### Work function, density of states near the Fermi level and mean nearest-neighbour distance for a set of films that contain nickel

The following 9 films that contain nickel were calculated with PBEsol in VASP, and the table gives their work function, density of states near the Fermi level and mean nearest-neighbour distance.

| crystal | crystal structure | film | work function (eV) | DOS within 0.2 eV of the Fermi level (states/eV per atom) | mean nearest-neighbour distance (Å) |
|---|---|---|---|---|---|
| NiSi(001) | Pnma | 5.5 Å | 4.33 | 0.576 | 2.224 |
| TiNiSi2(001) | Pmmn | 9.7 Å | 3.65 | 0.668 | 2.352 |
| Al4Ni3(110) | C2/m | 10.8 Å | 4.34 | 0.530 | 2.360 |
| TiTaNi2Si4(100) | – | 8 Å, Ta at the surface | 4.52 | 0.508 | 2.384 |
| TiAl2Ni2(0001) | – | 10 Å, Ti at the surface | 2.63 | 0.591 | 2.404 |
| TiAl4Ni(010) | Amm2 | 3.9 Å | 4.30 | 0.607 | 2.484 |
| HfFe2Ni2W(100) | – | 8 Å, Fe at the surface | 4.36 | 0.966 | 2.505 |
| NiMo(110) | – | 11 Å, Ni at the surface | 4.37 | 1.020 | 2.525 |
| Zr2TiNi3(010) | – | 15 Å, Ti at the surface | 4.07 | 1.030 | 2.551 |

A higher density of states near the Fermi level mostly goes with a larger mean nearest-neighbour distance in this set. NiSi(001) and TiTaNi2Si4(100) do not follow this tendency. NiSi(001) has the higher density of states near the Fermi level (0.576 states/eV per atom against 0.508 states/eV per atom), but its mean nearest-neighbour distance (2.224 Å) is smaller than that of TiTaNi2Si4(100) (2.384 Å).